### Results for crystals that contain hafnium: elastic constant C33 and density

Below are 15 crystals that contain hafnium with their elastic constant C33 and density, each calculated with PET-OMat-S using UPET.

```
crystal     structure  C33 (GPa)  density (g/cm³)
BaHfTi2O6      P4/mmm     320.11            6.909
HfTi3CrN5        I4mm     497.29            7.376
HfTa2N3         P-3m1     333.60           14.562
Zr3Hf2N5       I4/mmm     501.27            9.745
HfTi6N7        I4/mmm     518.13            6.695
HfNbN          P4/nmm     365.93           11.092
HfTi3AlN3       P-6m2     348.10            6.720
Hf3TiNb2N6      P-3m1     374.54           10.588
Hf2SiGeO8       I-4m2     444.27            7.102
MgHf11Si8        P4/m     209.99           10.183
HfTaVC3         P-3m1     481.95           11.338
HfTi2C3         P-3m1     442.73            7.800
HfTi2MnO6          R3     237.20            6.146
HfNb4C2N3         R3m     387.44            8.967
BaHfCCl           R3m     108.14            7.167
```

Of all entries, HfTa2N3 has the highest density (14.562 g/cm³) and HfTi2MnO6 the lowest density (6.146 g/cm³). No clear pattern connects the elastic constants C33 in this table with the densities. The 3 crystals that contain oxygen have a mean density of 6.719 g/cm³, the others a mean of 9.353 g/cm³.